# Mean nearest-neighbour distance and work function, computed for films with (100) faces

Listed are 12 films with (100) faces. For each, mean nearest-neighbour distance and work function were calculated with PBEsol, using GPAW.

```json
[
  {"crystal": "RuWO4(100)", "crystal structure": "Cmmm", "film": "6.8 Å", "mean nearest-neighbour distance (Å)": 1.8860, "work function (eV)": 5.71},
  {"crystal": "AlFe2B2(100)", "crystal structure": "Cmmm", "film": "4.3 Å", "mean nearest-neighbour distance (Å)": 1.9827, "work function (eV)": 4.79},
  {"crystal": "HfSO(100)", "crystal structure": "–", "film": "7 Å, S at the surface", "mean nearest-neighbour distance (Å)": 2.1729, "work function (eV)": 4.22},
  {"crystal": "Co2NiCu(100)", "crystal structure": "I4/mmm", "film": "3.4 Å", "mean nearest-neighbour distance (Å)": 2.3334, "work function (eV)": 4.80},
  {"crystal": "RuAs2(100)", "crystal structure": "Pnnm", "film": "5.4 Å", "mean nearest-neighbour distance (Å)": 2.3553, "work function (eV)": 4.76},
  {"crystal": "CoPdSiGe(100)", "crystal structure": "P2_1", "film": "9.4 Å", "mean nearest-neighbour distance (Å)": 2.3780, "work function (eV)": 4.64},
  {"crystal": "CeCu2Si2(100)", "crystal structure": "I4/mmm", "film": "6.0 Å", "mean nearest-neighbour distance (Å)": 2.4813, "work function (eV)": 4.04},
  {"crystal": "Ti2W3(100)", "crystal structure": "C2/m", "film": "6.4 Å", "mean nearest-neighbour distance (Å)": 2.5846, "work function (eV)": 4.45},
  {"crystal": "SrAg2As2(100)", "crystal structure": "P4/nmm", "film": "4.4 Å", "mean nearest-neighbour distance (Å)": 2.6640, "work function (eV)": 4.07},
  {"crystal": "Hf2Al3(100)", "crystal structure": "Fdd2", "film": "9.5 Å", "mean nearest-neighbour distance (Å)": 2.7168, "work function (eV)": 4.00},
  {"crystal": "AlGa(100)", "crystal structure": "C2/m", "film": "9.5 Å", "mean nearest-neighbour distance (Å)": 2.8330, "work function (eV)": 4.11},
  {"crystal": "Ba4Sr(100)", "crystal structure": "I4/m", "film": "10.8 Å", "mean nearest-neighbour distance (Å)": 4.1404, "work function (eV)": 2.36}
]
```

Crystals with a larger work function tend to have a smaller mean nearest-neighbour distance. The tendency does not hold for RuAs2(100) compared with HfSO(100). Although RuAs2(100) has the larger work function (4.76 eV, against 4.22 eV for HfSO(100)), its mean nearest-neighbour distance of 2.3553 Å is larger than the 2.1729 Å of HfSO(100). Of all entries, Ba4Sr(100) has the largest mean nearest-neighbour distance, at 4.1404 Å, and RuWO4(100) the smallest, at 1.8860 Å.